# A comparison of ionisation energy, minimum direct gap and electron affinity across films with (001) faces that contain oxygen

The table below lists the ionisation energy, minimum direct gap and electron affinity of 10 films with (001) faces that contain oxygen, as calculated with SCAN in VASP 6.6.1. The structures used here are those obtained from a previous relaxation with r2SCAN.

```
crystal	crystal structure	film	ionisation energy (eV)	minimum direct gap (eV)	electron affinity (eV)
BiVO4(001)	I4_1/a	8.7 Å	7.5	2.2	5.32
AgReO4(001)	I4_1/a	5.7 Å	7.3	2.4	5.15
GeO2(001)	P4_12_12	18.0 Å	8.3	2.7	5.68
ZrTiO4(001)	P2_1	15.3 Å	4.1	2.8	1.25
Ta2O5(001)	C2/c	13.4 Å	8.8	3.3	5.57
TaAlO4(001)	P2/c	7.3 Å	6.9	3.4	3.56
SiGeO4(001)	C2	19.0 Å	8.4	3.6	4.82
Al2Ge2O7(001)	C2/c	4.6 Å	6.9	3.9	2.96
BaTeO3(001)	P2_1/m	6.8 Å	5.3	4.2	1.27
Li2SO4(001)	P2_1/c	7.9 Å	7.3	6.5	0.83
```

Of the crystals listed, Ta2O5(001) has the highest ionisation energy, at 8.8 eV, and ZrTiO4(001) the lowest ionisation energy, at 4.1 eV. The ionisation energy and the electron affinity rise together in most cases, though not in every pair of crystals. One departure concerns SiGeO4(001) and BiVO4(001). With an ionisation energy of 8.4 eV, SiGeO4(001) exceeds BiVO4(001) (7.5 eV), while its electron affinity, at 4.82 eV, is smaller than that of BiVO4(001), at 5.32 eV.